Films with (110) faces: surface energy and minimum direct gap

For 9 films with (110) faces, the surface energy and minimum direct gap were calculated with PBE in FLEUR MaX-R8.1. The results are listed in the table below.

| crystal | crystal structure | film | surface energy (J/m²) | minimum direct gap (eV) |
|---|---|---|---|---|
| Rb2BrCl(110) | P4/mmm | 8.7 Å | 0.15 | 3.84 |
| Pb2TeS(110) | P4/mmm | 9.5 Å | 0.16 | 0.33 |
| KCl(110) | CsCl type | 10.9 Å | 0.18 | 4.27 |
| CdSe(110) | zinc blende | 13.2 Å | 0.27 | 1.11 |
| CdO(110) | zinc blende | 10.9 Å | 0.67 | 0.49 |
| LaH3(110) | Fm-3m | 11.8 Å | 0.69 | 0.86 |
| AlP(110) | zinc blende | 5.8 Å | 0.95 | 0.58 |
| CaO(110) | rock salt | 5.1 Å | 1.62 | 1.42 |
| MgO(110) | rock salt | 7.5 Å | 2.16 | 1.89 |

The surface energy ranges from 0.15 J/m² for Rb2BrCl(110) to 2.16 J/m² for MgO(110). The table shows no clear relation between minimum direct gap and surface energy. Among the 3 crystals that contain oxygen, the surface energy averages 1.48 J/m², and among the others it averages 0.40 J/m².